The values below are surface energy, minimum direct gap and ionisation energy of 10 films that contain rubidium, computed with PBE as implemented in Quantum ESPRESSO 7.5.

| crystal | crystal structure | film | surface energy (J/m²) | minimum direct gap (eV) | ionisation energy (eV) |
|---|---|---|---|---|---|
| Rb2TiCl6(111) | Fm-3m | 5.9 Å | 0.06 | 2.31 | 6.78 |
| CsRbClF(110) | P4mm | 9.5 Å | 0.08 | 4.47 | 5.64 |
| RbClO3(11-20) | R3m | 9.1 Å | 0.11 | 5.21 | 6.28 |
| RbCuTe(100) | P4/nmm | 9.4 Å | 0.13 | 0.65 | 2.86 |
| RbF(001) | rock salt | 5.7 Å | 0.14 | 4.76 | 5.62 |
| Rb2S(111) | antifluorite | 18.1 Å | 0.15 | 1.94 | 2.89 |
| RbAu(110) | CsCl type | 17.8 Å | 0.15 | 0.73 | 3.50 |
| Rb2SnF6(10-10) | P-3m1 | 16.1 Å | 0.16 | 5.29 | 7.40 |
| Rb2O(10-11) | R-3m | 10.9 Å | 0.16 | 0.40 | 1.78 |
| Cs4RbF5(010) | C2/m | 6.4 Å | 0.27 | 3.88 | 4.93 |

- Where the ionisation energy is higher, the minimum direct gap is usually larger too.
- Against this tendency, Rb2TiCl6(111) combines a higher ionisation energy than RbF(001) (6.78 eV against 5.62 eV) with a minimum direct gap that is smaller (2.31 eV against 4.76 eV).
- The ionisation energy ranges from 1.78 eV for Rb2O(10-11) to 7.40 eV for Rb2SnF6(10-10).